This table contains 12 crystals of space group P-6m2 that contain carbon. Their formation energy, elastic constant C33 and elastic constant C11 were computed in SevenNet 0.13.0 with SevenNet-0.

| crystal | formation energy (eV/atom) | C33 (GPa) | C11 (GPa) |
|---|---|---|---|
| Zr4AlGaC2 | -0.7177 | 185.01 | 169 |
| Zr4AlGeC2 | -0.7520 | 178.99 | 173 |
| W2MoC3 | -0.0920 | 775.62 | 513 |
| Hf4AlGaC2 | -0.7546 | 192.38 | 200 |
| V2W3C5 | -0.2210 | 708.05 | 431 |
| W3Mo2C5 | -0.0928 | 781.70 | 510 |
| Ti2TaSiC2 | -0.8330 | 301.57 | 317 |
| RbCaCO3F | -2.4537 | 92.60 | 80 |
| Li2GaBC2 | 0.2959 | 130.95 | 210 |
| HfNbMoC | -0.2705 | 232.97 | 233 |
| TiMo2CN2 | -0.6393 | 665.14 | 404 |
| VWC2 | -0.2661 | 746.05 | 415 |

Crystals with a higher formation energy tend to have a higher elastic constant C11 as well. This tendency is not followed by Li2GaBC2 and VWC2. Although Li2GaBC2 has the higher formation energy (0.2959 eV/atom, compared with -0.2661 eV/atom for VWC2), its elastic constant C11 of 210 GPa is lower than the 415 GPa of VWC2.

A further exception is found for Zr4AlGaC2 and Ti2TaSiC2: the formation energy of Zr4AlGaC2 is higher (-0.7177 eV/atom against -0.8330 eV/atom), yet its elastic constant C11 is lower (169 GPa against 317 GPa). The mean formation energy is -0.1680 eV/atom for the 4 crystals that contain tungsten and -0.7656 eV/atom for all others.